Calculated values of work function, surface energy and mean nearest-neighbour distance for 9 films with (11-20) faces follow. Method: PBE. Program: Quantum ESPRESSO.

```
crystal         crystal structure   film  work function (eV)  surface energy (J/m²)  mean nearest-neighbour distance (Å)
Sb(11-20)                    R-3m  8.8 Å               4.261                    0.3                                 2.89
CuRh(11-20)               WC type  6.7 Å               4.605                    1.9                                 2.55
SnP(11-20)                  P-3m1  6.2 Å               4.360                    0.4                                 2.42
BeGeAsP(11-20)                R3m  5.7 Å               5.392                    0.8                                 2.23
ZrC(11-20)                    R3m  4.9 Å               3.025                    2.1                                 2.07
ScTiCN(11-20)                 R3m  9.4 Å               3.483                    2.6                                 2.05
Ti2O(11-20)             CdI2 type  6.0 Å               3.161                    2.1                                 2.03
TiNbN2(11-20)                P3m1  4.8 Å               3.455                    1.3                                 1.95
VB2(11-20)                 P6/mmm  7.5 Å               5.196                    3.1                                 1.90
```

No trend links the work function to the mean nearest-neighbour distance among the listed crystals. The largest work function belongs to BeGeAsP(11-20), at 5.392 eV. The smallest work function belongs to ZrC(11-20), at 3.025 eV.